Here we give the maximum atomic spin moments of 11 crystals that contain vanadium. The values come from PBE calculations in SIESTA 5.4.2. The atomic positions and cells had been relaxed with PBEsol before these runs. The calculations do not give the mean atomic mass. We obtain it from the formula.

| crystal | max. spin moment of an atom (μB) | mean atomic mass (u) |
|---|---|---|
| VSi4C5 (P3m1) | 0.709 | 22.3 |
| VAl3O6 (R3) | 1.776 | 22.8 |
| VCrO4 (Cmcm) | 2.667 | 27.8 |
| Ca2VMnO6 (P4/mmm) | 2.702 | 28.2 |
| BaCaVO4 (I4mm) | 0.780 | 41.8 |
| NbV2WO8 (Imm2) | 1.703 | 42.2 |
| BaSrV2O6 (P-6m2) | 0.219 | 42.3 |
| TaVO4 (Pnc2) | 1.769 | 49.3 |
| Cs4V2S5 (Cm) | 2.078 | 72.2 |
| Hf2VN3 (I4/mmm) | 1.438 | 75.0 |
| ZrHf2V2Se10 (R3m) | 2.023 | 89.3 |

Ca2VMnO6 has the largest maximum atomic spin moment in the table, 2.702 μB. BaSrV2O6 has the smallest, 0.219 μB. In this table, the mean atomic mass and the maximum atomic spin moment show no clear relation.